# Results for crystals of space group Cm: mean nearest-neighbour distance and density of states near the Fermi level

The table lists the mean nearest-neighbour distance and density of states near the Fermi level of 11 crystals of space group Cm, calculated with r2SCAN in VASP. Unlike the other columns, the mean atomic mass comes from the formula alone and was not calculated.

```
crystal	mean nearest-neighbour distance (Å)	DOS within 0.2 eV of the Fermi level (states/eV per atom)	mean atomic mass (u)
TaNb2C3	2.261	0.78	67
TaWMoP3	2.461	0.48	92
Zr3HfTiN5	2.216	0.36	57
Si3Pb5C2	2.355	0.35	114
Si3Sn5C2	2.226	0.33	70
Al5CoCu	2.508	0.32	37
Al5CuPt	2.592	0.31	56
Ta3VN5	2.064	0.26	74
Sn7C	2.532	0.24	105
GePb2C	2.426	0.14	125
Si3Ge5C2	2.078	0.06	47
```

No crystal in the table has a density of states near the Fermi level above that of TaNb2C3, which is 0.78 states/eV per atom, and none has one below that of Si3Ge5C2, which is 0.06 states/eV per atom. In this table, the mean atomic mass and the density of states near the Fermi level show no clear relation to each other.

The 3 crystals that contain tantalum have a mean density of states near the Fermi level of 0.51 states/eV per atom. For the others, the mean is 0.26 states/eV per atom. Going down the group in the series Si3Ge5C2 0.06 states/eV per atom, Si3Sn5C2 0.33 states/eV per atom, Si3Pb5C2 0.35 states/eV per atom, the density of states near the Fermi level rises without interruption.